For 14 crystals of 5 elements we calculated the formation energy and volume per atom with SevenNet-0 in SevenNet, and the table collects those values. You get the mean atomic mass straight from the formula, so it isn't a calculated result.

```
crystal,structure,formation energy (eV/atom),mean atomic mass (u),volume per atom (Å³)
LiTaNbHO6,R3,-2.234,38,9.96
NaLiAl2Si4O12,C2,-2.794,19,10.27
MgZnGeSnO6,R3,-1.852,38,11.05
ZrHfSiGeO8,I-4m2,-2.867,42,11.60
CsKHfH6O6,R3,-1.735,30,12.22
Ba2SrCaTi4O12,I4mm,-3.145,39,12.93
HfTiSnPbO6,F-43m,-2.393,65,13.32
BaSrTiNbO6,Pmmm,-2.977,46,13.39
BaCaZrTiO6,F-43m,-3.141,41,13.63
BaHfSnPbO6,P4/mmm,-2.407,74,14.50
Mg2ZnCdS2O2,Pm,-1.410,40,17.79
Ba4Zr2Hf2S11O,I4/mmm,-1.947,73,24.95
AlGaTeSeS,Cc,-0.704,67,28.63
Sc2GaSbTe5Se,Pm,-0.778,100,32.01
```

So mean atomic mass and volume per atom tend to rise together, and a higher mean atomic mass generally means a larger volume per atom. Against the trend, HfTiSnPbO6 has a higher mean atomic mass than Mg2ZnCdS2O2, 65 u against 40 u, and a volume per atom that is smaller, 13.32 Å³ against 17.79 Å³. For BaHfSnPbO6 and Ba4Zr2Hf2S11O the mean atomic mass hardly differs (74 u and 73 u), while the volume per atom clearly does (14.50 Å³ and 24.95 Å³). It is worth keeping in mind that some of these crystals exist only on paper. The calculations say nothing about whether each one can actually be made.